The maximum instantaneous d-shell moment and maximum lasting d-shell moment given here for 13 crystals that contain sulfur were calculated, with PBEsol+DMFT as the method and w2dynamics as the code. Before these calculations, the structures had been relaxed with r2SCAN+rVV10. DMFT describes the paramagnet at 600 K. The column with the mean atomic mass needs no calculation, since the formula fixes it.

| crystal | structure | max. instantaneous moment of a d shell (μB) | max. lasting moment of a d shell (μB) | mean atomic mass (u) |
|---|---|---|---|---|
| Mo2Te2SeS | P3m1 | 1.766 | 0.092 | 93 |
| Nb2Te2SeS | P3m1 | 1.754 | 0.304 | 92 |
| ZrMoTe2S2 | P-6m2 | 1.745 | 0.086 | 84 |
| TiMoTe2S2 | P3m1 | 1.779 | 0.174 | 77 |
| TiMoTe2S2 | P-6m2 | 1.753 | 0.214 | 77 |
| V2TeSe2S | P3m1 | 2.025 | 0.829 | 70 |
| TiMoSe2S2 | P3m1 | 1.755 | 0.056 | 61 |
| TiNbSe2S2 | P-3m1 | 1.706 | 0.156 | 60 |
| MoS2 | R3m | 1.726 | 0.055 | 53 |
| TiSnS4 | P2/m | 1.407 | 0.043 | 49 |
| Ga2Fe2S5 | P-3m1 | 3.809 | 3.774 | 46 |
| MnS2 | R-3m | 3.384 | 3.149 | 40 |
| VS2 | R-3m | 1.824 | 0.388 | 38 |

The maximum instantaneous d-shell moment and the maximum lasting d-shell moment broadly follow each other in this table: where one is larger, the other is mostly larger. Against the tendency, the maximum lasting d-shell moment of Mo2Te2SeS is smaller than that of TiMoTe2S2 (P-6m2) (0.092 μB against 0.214 μB), even though Mo2Te2SeS has the larger maximum instantaneous d-shell moment (1.766 μB against 1.753 μB).

The tendency also fails for TiMoSe2S2 and TiNbSe2S2. Although the maximum instantaneous d-shell moment of TiMoSe2S2 (1.755 μB) is larger than that of TiNbSe2S2 (1.706 μB), the maximum lasting d-shell moment of TiMoSe2S2 (0.056 μB) is smaller than that of TiNbSe2S2 (0.156 μB). Ga2Fe2S5 has the largest maximum instantaneous d-shell moment in the table, 3.809 μB, and TiSnS4 the smallest, 1.407 μB.